# Data set: distance to the site's neighbours, density of states near the Fermi level, change in volume per atom and substitution energy of point defects in crystals that contain niobium

For 13 point defects in crystals that contain niobium, we report the distance to the site's neighbours, density of states near the Fermi level, change in volume per atom and substitution energy as obtained from calculations with PBEsol, run in VASP 6.6.1.

| crystal | crystal structure | defect | mean distance to neighbours (Å) | DOS within 0.4 eV of the Fermi level (states/eV per atom) | change in volume (%) | substitution energy (eV) |
|---|---|---|---|---|---|---|
| HfNbCN | R3m | Bi-doped, cell of 28 atoms | 2.378 | 0.295 | 3.5 | 6.4 |
| NbMoN2 | P-6m2 | W-doped, cell of 36 atoms | 2.158 | 0.411 | 0.1 | 0.3 |
| TaNb2N3 | Cmcm | C-doped, cell of 24 atoms | 2.190 | 0.252 | 0.3 | 1.2 |
| NbCu | NiAs type | Ta-doped, cell of 32 atoms | 2.566 | 0.842 | 0.0 | 0.0 |
| TiNbO4 | Pmma | Ru-doped, cell of 24 atoms | 2.027 | 0.252 | -3.2 | 5.4 |
| Hf3NbN4 | Pm-3m | S-doped, cell of 32 atoms | 2.393 | 0.383 | 3.0 | 3.5 |
| Nb3Al5 | Pmmm | Hg-doped, cell of 32 atoms | 2.913 | 0.511 | 0.8 | 0.8 |
| Nb3In | Pm-3n | Zn-doped, cell of 32 atoms | 2.866 | 1.293 | -1.0 | 0.2 |
| Ti3NbC4 | Pmmm | Si-doped, cell of 32 atoms | 2.345 | 0.281 | 3.4 | 3.2 |
| TiNbCN | P4/mmm | W-doped, cell of 32 atoms | 2.149 | 0.389 | -0.5 | 1.5 |
| NbCo4Mo | F-43m | Ta-doped, cell of 24 atoms | 2.757 | 1.649 | 0.0 | -0.2 |
| Ta4NbC5 | R-3m | Si-doped, cell of 40 atoms | 2.412 | 0.321 | 2.5 | 3.6 |
| Nb2PC | P6_3/mmc | S-doped, cell of 32 atoms | 2.576 | 0.362 | 0.0 | -0.1 |

In general, the density of states near the Fermi level runs against the substitution energy: where the substitution energy is higher, the density of states near the Fermi level is usually lower. Set against S-doped Nb2PC, Hg-doped Nb3Al5 breaks the pattern: with 0.8 eV its substitution energy is higher than the -0.1 eV of S-doped Nb2PC, but with 0.511 states/eV per atom its density of states near the Fermi level is higher than the 0.362 states/eV per atom of S-doped Nb2PC.

Every defect is treated as neutral, and its energy is given for the exchange of atoms with the pure elements.